## Crystals of three elements compared by mean nearest-neighbour distance and formation energy

The rows hold 8 crystals of three elements. Their mean nearest-neighbour distance and formation energy are calculated values, obtained with WC in SIESTA. The mean atomic mass was not computed. It is read off the chemical formula.

| crystal | mean atomic mass (u) | mean nearest-neighbour distance (Å) | formation energy (eV/atom) |
|---|---|---|---|
| NaTi2O4 (spinel) | 26.1 | 2.03 | −2.996 |
| Mg2SnO4 (spinel) | 33.0 | 2.03 | −2.321 |
| ZnSiS3 (R3c) | 37.9 | 2.30 | −0.648 |
| NiCu2Ag (P4/mmm) | 73.4 | 2.59 | 0.164 |
| La2AuO4 (I4/mmm) | 77.0 | 2.27 | −2.648 |
| Ni3PtGe4 (Pmc2_1) | 82.7 | 2.38 | −0.346 |
| Ta2NbN3 (Ima2) | 82.8 | 2.08 | −1.588 |
| InAg4Bi (R3) | 125.9 | 2.91 | 0.026 |

Where the formation energy is higher, the mean nearest-neighbour distance is mostly larger too. Mg2SnO4 breaks the tendency. With −2.321 eV/atom, its formation energy is higher than the −2.648 eV/atom of La2AuO4. Its mean nearest-neighbour distance of 2.03 Å is smaller than the 2.27 Å of La2AuO4. At the top for formation energy stands NiCu2Ag, with 0.164 eV/atom. At the bottom stands NaTi2O4, with −2.996 eV/atom. Of the crystals, 3 contain oxygen. Their mean formation energy is −2.655 eV/atom, against −0.478 eV/atom for the others.